We calculate the surface energy and work function of 17 films that contain nitrogen with PBEsol, using GPAW, and collect the values in the table below.

| crystal | crystal structure | film | surface energy (J/m²) | work function (eV) |
|---|---|---|---|---|
| SrVN2(010) | P2_1/c | 11.0 Å | 1.512 | 3.0 |
| ZrTi2N3(110) | I4/mmm | 6.5 Å | 1.435 | 2.7 |
| ZrN(110) | rock salt | 9.7 Å | 2.864 | 2.8 |
| HfTi2N3(10-10) | P-3m1 | 5.3 Å | 3.018 | 4.1 |
| TaNb3N4(11-20) | P-6m2 | 7.4 Å | 2.944 | 4.1 |
| AlInSbN(11-20) | P3m1 | 5.8 Å | 0.434 | 4.8 |
| Hf4CN(010) | Cmmm | 15.1 Å | 2.342 | 3.5 |
| TaNbCN(11-20) | R3m | 6.3 Å | 3.051 | 4.0 |
| B2PN(11-20) | R3m | 13.0 Å | 0.536 | 4.7 |
| Ca2N(11-20) | R-3m | 8.9 Å | 0.907 | 2.4 |
| ZrHfN2(11-20) | P-6m2 | 6.3 Å | 2.811 | 3.9 |
| NbAlN2(11-20) | R-3m | 7.2 Å | 3.035 | 3.8 |
| TaMoCN(11-20) | P3m1 | 5.8 Å | 2.810 | 3.9 |
| LuTiN2(110) | P4/mmm | 4.5 Å | 1.269 | 2.3 |
| Ti2N(110) | I4_1/amd | 7.3 Å | 3.018 | 3.4 |
| Zr2NbN3(10-10) | P-3m1 | 11.0 Å | 2.682 | 3.8 |
| TiNbCN(110) | P4/mmm | 4.3 Å | 1.695 | 3.1 |

Across these crystals, knowing the work function tells little about the surface energy. LuTiN2(110) marks the lower end of the work function values with 2.3 eV, and AlInSbN(11-20) the upper end with 4.8 eV.